Worked example: volume per atom and density of crystals of the Cu3Au type

Here 13 crystals of the Cu3Au type are compared by their volume per atom and density, each value calculated with PBE as implemented in the unnamed plane-wave code.

| crystal | volume per atom (Å³) | density (g/cm³) |
|---|---|---|
| Ca3Mn | 33.37 | 2.18 |
| K3Rh | 37.18 | 2.46 |
| Cs3Ga | 67.78 | 2.87 |
| Cs3Re | 43.12 | 5.63 |
| Zr3B | 17.91 | 6.59 |
| Sc3Re | 19.98 | 6.67 |
| LaMn3 | 18.06 | 6.98 |
| WS3 | 15.33 | 7.58 |
| TlH3 | 10.39 | 8.29 |
| MoPb3 | 25.66 | 11.61 |
| WMo3 | 16.13 | 12.14 |
| ZnW3 | 15.55 | 16.47 |
| CdOs3 | 15.51 | 18.28 |

Reading down the column, Cs3Ga has the largest volume per atom, 67.78 Å³, and TlH3 the smallest, 10.39 Å³. Next, set volume per atom against density. On the whole, the crystals with a larger volume per atom are those with a lower density.

Against the tendency, MoPb3 combines a larger volume per atom than Zr3B (25.66 Å³ against 17.91 Å³) with a density that is higher (11.61 g/cm³ against 6.59 g/cm³). Comparing MoPb3 with Zr3B, we see that MoPb3 has the larger volume per atom and yet the higher density. This follows from its heavier atoms, 179 u on average against 71 u, because density is mean atomic mass over volume per atom. We find a further exception in WMo3 and WS3. Although WMo3 has the larger volume per atom of the two, 16.13 Å³ compared with 15.33 Å³, its density (12.14 g/cm³) is higher than that of WS3 (7.58 g/cm³). The heavier atoms of WMo3 explain the result: their mean mass is 118 u, compared with 70 u for WS3. Density being mean atomic mass over volume per atom, WMo3 ends up denser although each atom takes up more room. For WS3 the volume per atom is 15.33 Å³, for ZnW3 it is 15.55 Å³, nearly equal. Their density, however, is 7.58 g/cm³ and 16.47 g/cm³ respectively.